# Point defects in crystals that contain tellurium: maximum gap near the Fermi level and maximum atomic spin moment

The table below lists the maximum gap near the Fermi level and maximum atomic spin moment of 8 point defects in crystals that contain tellurium. All values were calculated with HSE03 using VASP. These calculations start from structures that had been relaxed with PBEsol, not with the method used for the values themselves.

```
crystal    crystal structure                                              defect  max. gap near the Fermi level (eV)  max. spin moment of an atom (μB)
CrGeTe3                    –                   Sb-doped, sheet, cell of 30 atoms                                0.36                              3.33
GaAgTe2                I-42d                          Se-doped, cell of 32 atoms                                0.52                              0.31
Y2Te2Se                    –                   As-doped, sheet, cell of 35 atoms                                0.99                              0.15
BiSbTeSe2                  –                                      14.3% I, sheet                                1.00                              0.05
Sc2Te2Se                   –                 Se vacancy, sheet, cell of 34 atoms                                1.04                              0.00
Al2TeSe                    –                                     16.7% As, sheet                                1.25                              0.28
CdTe                wurtzite  5.56% Mn, +1.6% biaxial strain in the (0001) plane                                1.37                              4.43
MgTe                wurtzite                           P-doped, cell of 36 atoms                                2.86                              0.15
```

- The maximum atomic spin moment of CdTe with 5.56% Mn, 4.43 μB, is the largest in the table, while that of the Se vacancy in Sc2Te2Se, 0.00 μB, is the smallest.
- No clear connection between the maximum gap near the Fermi level and the maximum atomic spin moment can be seen among the crystals listed.
- Among the crystals, 4 contain selenium. Their mean maximum atomic spin moment is 0.12 μB, against 2.06 μB for the other crystals.